We calculated the band gaps of 10 crystals of space group Fm-3m with PBEsol, using PySCF 2.15.1, and the results are collected in the table. The geometry of each crystal comes from an earlier relaxation with r2SCAN. The mean atomic mass is not a calculated result. It follows directly from the formula.

| crystal | mean atomic mass (u) | band gap (eV) |
|---|---|---|
| Au3Ge | 166 | 0.0 |
| Cs2PtBr6 | 104 | 1.2 |
| Cs2WBr6 | 103 | 0.0 |
| Cs2TeBr6 | 97 | 2.0 |
| Cs2SnBr6 | 96 | 1.3 |
| Tl2WCl6 | 89 | 0.0 |
| Cs2PtCl6 | 75 | 1.9 |
| ZrRuPb2O6 | 70 | 0.0 |
| Cs2GeCl6 | 61 | 2.2 |
| Ba2NbRuO6 | 56 | 0.0 |

In this set, the mean atomic mass does not follow the band gap in any recognisable way. If we separate out the 6 crystals that contain caesium, their mean band gap is 1.4 eV, against 0.0 eV for the rest.

The band gaps here come from PBEsol, which usually gives values smaller than measurement.